The table lists electron affinity and band gap for 10 films that contain gold, calculated at the PBE level with the unnamed plane-wave code.

```
crystal,crystal structure,film,electron affinity (eV),band gap (eV)
K6Au6Ge3Te4Se8(010),–,"10 Å, Te at the surface",3.7,1.305
Au4N3F3(100),C2,9.0 Å,5.7,0.291
RbAu(110),CsCl type,14.8 Å,2.8,0.732
CsAu(110),CsCl type,12.4 Å,2.3,1.463
AuGe2SbTe5(11-20),P3m1,8.6 Å,4.3,0.370
AuPS4(100),I-4,9.8 Å,5.2,0.654
BaAu2PbO4(010),C2/m,7.6 Å,4.6,0.205
K6Au6Ge3Se8S4(010),–,"10 Å, S at the surface",3.6,1.529
CsAuBr3(100),I4/mmm,4.0 Å,5.1,0.433
K2Au2GeSe4(010),Fddd,14.0 Å,3.7,1.427
```

The electron affinity tends to run against the band gap: a larger band gap usually comes with a smaller electron affinity. The tendency does not hold for AuPS4(100) and AuGe2SbTe5(11-20). With a larger band gap (0.654 eV against 0.370 eV), AuPS4(100) still has a larger electron affinity (5.2 eV against 4.3 eV). The 3 crystals that contain potassium have a mean band gap of 1.420 eV, the others one of 0.593 eV. The band gaps span 0.205 eV (BaAu2PbO4(010)) to 1.529 eV (K6Au6Ge3Se8S4(010)).